**Table of shear modulus, mean nearest-neighbour distance, Poisson's ratio and lattice parameter c for crystals of space group P422**

All values in the following table come from SevenNet-0 calculations in SevenNet and give the shear modulus, mean nearest-neighbour distance, Poisson's ratio and lattice parameter c of 7 crystals of space group P422.

| crystal | shear modulus (GPa) | mean nearest-neighbour distance (Å) | Poisson's ratio | c (Å) |
|---|---|---|---|---|
| Th8CdCu3 | 14.7 | 3.006 | 0.4092 | 5.6549 |
| In8Ni3Ag | 9.2 | 2.727 | 0.4153 | 5.6360 |
| Nb8Ni2SiSn | 35.5 | 2.592 | 0.4141 | 5.2747 |
| Th8Cd3Cu | 11.7 | 3.105 | 0.4235 | 5.7549 |
| In8NiAg3 | 2.7 | 2.829 | 0.4746 | 5.8496 |
| In8Cu2AgAu | 3.4 | 2.879 | 0.4684 | 5.5502 |
| TiAl8CoCu2 | 12.3 | 2.505 | 0.4401 | 4.8666 |

On the whole, the lattice parameter c follows the mean nearest-neighbour distance: where the mean nearest-neighbour distance is larger, the lattice parameter c tends to be larger too. One exception to this is Th8CdCu3, which has a larger mean nearest-neighbour distance than In8NiAg3 (3.006 Å against 2.829 Å), yet its lattice parameter c of 5.6549 Å is smaller than the 5.8496 Å of In8NiAg3.